# Calculated surface energy and mean nearest-neighbour distance of films with (0001) faces

The surface energy and mean nearest-neighbour distance reported here for 11 films with (0001) faces are calculated values. I obtained them with PBEsol, as implemented in Quantum ESPRESSO, and list them in the table.

```
crystal	crystal structure	film	surface energy (J/m²)	mean nearest-neighbour distance (Å)
B(0001)	R-3m	4.2 Å	3.59	1.707
Co3Ru(0001)	P6_3/mmc	4.0 Å	2.58	2.413
Ge3N4(0001)	P6_3/m	7.7 Å	2.16	1.798
Al2O3(0001)	R-3c	13.0 Å	1.77	1.819
Sc2O3(0001)	R-3c	4.7 Å	1.57	1.942
GaInO3(0001)	R-3	18.8 Å	1.18	1.986
Ti3S4(0001)	P6_3/m	5.0 Å	1.14	2.343
ScCd3(0001)	P6_3/mmc	7.2 Å	0.96	3.027
SrCd2As2(0001)	P-3m1	7.3 Å	0.52	2.739
BaPb3(0001)	R-3m	14.2 Å	0.44	3.365
Na3Bi(0001)	P6_3/mmc	9.6 Å	0.26	3.143
```

On the whole, the surface energy falls as the mean nearest-neighbour distance rises: where the mean nearest-neighbour distance is larger, the surface energy is mostly lower. An exception is Co3Ru(0001): its mean nearest-neighbour distance of 2.413 Å is larger than that of Sc2O3(0001) (1.942 Å), but its surface energy is higher, 2.58 J/m² compared with 1.57 J/m². At 3.365 Å, the mean nearest-neighbour distance of BaPb3(0001) is the largest in the table. The smallest mean nearest-neighbour distance, 1.707 Å, belongs to B(0001).